We calculate band gap, density, density of states near the Fermi level and volume per atom for 8 crystals that contain caesium with PBE, running GPAW 26.7.0, and list the results below.

| crystal | structure | band gap (eV) | density (g/cm³) | DOS within 0.2 eV of the Fermi level (states/eV per atom) | volume per atom (Å³) |
|---|---|---|---|---|---|
| CsAgF3 | I4/mcm | 0.000 | 5.2 | 0.22 | 19.0 |
| CsNaAu2 | P4/mmm | 0.000 | 7.4 | 0.08 | 31.0 |
| Cs5Ag3 | P3m1 | 0.000 | 3.0 | 0.69 | 69.0 |
| CsKCr4As4 | C2/m | 0.000 | 5.4 | 0.35 | 21.0 |
| CsSbP2 | Fd-3m | 0.000 | 2.8 | 0.95 | 47.5 |
| Cs2MoCl6 | Fm-3m | 0.000 | 3.3 | 0.76 | 32.6 |
| Cs2TlAuI6 | P4/mmm | 0.000 | 5.2 | 0.33 | 45.4 |
| CsTlI3 | cubic perovskite | 0.000 | 4.8 | 0.29 | 49.7 |

The table shows the density mostly running against the density of states near the Fermi level: higher density of states near the Fermi level, lower density. Not every pair follows the pattern. For CsKCr4As4 and CsTlI3, the densities of states near the Fermi level are 0.35 states/eV per atom and 0.29 states/eV per atom, so CsKCr4As4 has the higher density of states near the Fermi level, yet the densities are 5.4 g/cm³ and 4.8 g/cm³, and the density of CsKCr4As4 is the higher one. For the density, CsNaAu2 leads the table with 7.4 g/cm³, and CsSbP2 comes last with 2.8 g/cm³.